**Comparing maximum zone-centre phonon frequency without LO shift, density and minimum optical phonon frequency across crystals of two elements**

The table lists 10 crystals of two elements together with their maximum zone-centre phonon frequency without LO shift, density and minimum optical phonon frequency. All values were calculated with r2SCAN in VASP 6.6.1.

| crystal | structure | max. phonon at Γ, no LO shift (cm⁻¹) | density (g/cm³) | min. optical phonon at Γ (cm⁻¹) |
|---|---|---|---|---|
| TiS | WC type | 377 | 4.464 | 323.51 |
| ScN | P6_3/mmc | 520 | 3.626 | 265.56 |
| ZrCr2 | cubic Laves | 329 | 7.268 | 186.41 |
| ThB6 | Pm-3m | 1332 | 7.107 | 180.39 |
| AlCu | Pmmn | 356 | 5.697 | 122.62 |
| TiO2 | fluorite | 592 | 4.794 | 104.32 |
| SnO2 | P3_121 | 789 | 5.018 | 102.20 |
| AgSn | NiAs type | 183 | 8.120 | 71.38 |
| CaPb3 | Cu3Au type | 150 | 9.204 | 10.92 |
| PbSe | NiAs type | 147 | 7.950 | −45.89 |

The highest density in this set belongs to CaPb3, and the lowest density belongs to ScN. Their values are 9.204 g/cm³ and 3.626 g/cm³. Compare the columns for density and minimum optical phonon frequency. Where the density is higher, the minimum optical phonon frequency is mostly lower. Not every pair fits. Compare ZrCr2 (density 7.268 g/cm³, minimum optical phonon frequency 186.41 cm⁻¹) with TiO2 (density 4.794 g/cm³, minimum optical phonon frequency 104.32 cm⁻¹). The density is higher for ZrCr2, and yet the minimum optical phonon frequency is higher.

Read the negative entries with care. Each one marks an imaginary frequency, so the structure, as given, is not stable.